Mean nearest-neighbour distance, lattice parameter c and band gap for a set of crystals of space group R32 that contain oxygen

Calculations with LDA in GPAW gave the mean nearest-neighbour distance, lattice parameter c and band gap of 10 crystals of space group R32 that contain oxygen, which are collected in this table.

```
crystal	mean nearest-neighbour distance (Å)	c (Å)	band gap (eV)
LaLuAl2O6	1.96	12.7176	4.8
LaYAl2O6	1.97	12.7488	4.5
ScAlO3	1.94	13.4445	4.4
AlGaO3	1.90	13.1705	4.1
BaCO3	1.56	9.9700	4.1
ScGaO3	1.99	13.8190	4.0
YGaO3	2.05	14.1531	3.3
YInO3	2.15	14.8005	2.8
AlInO3	1.96	13.4816	2.7
LaAl2InO6	1.96	12.9149	2.0
```

Where the lattice parameter c was larger, the mean nearest-neighbour distance was usually larger too. ScAlO3 and LaYAl2O6 went against this. With a lattice parameter c of 13.4445 Å, ScAlO3 exceeded LaYAl2O6, at 12.7488 Å, yet the mean nearest-neighbour distance of ScAlO3 was 1.94 Å and thus smaller than the 1.97 Å of LaYAl2O6.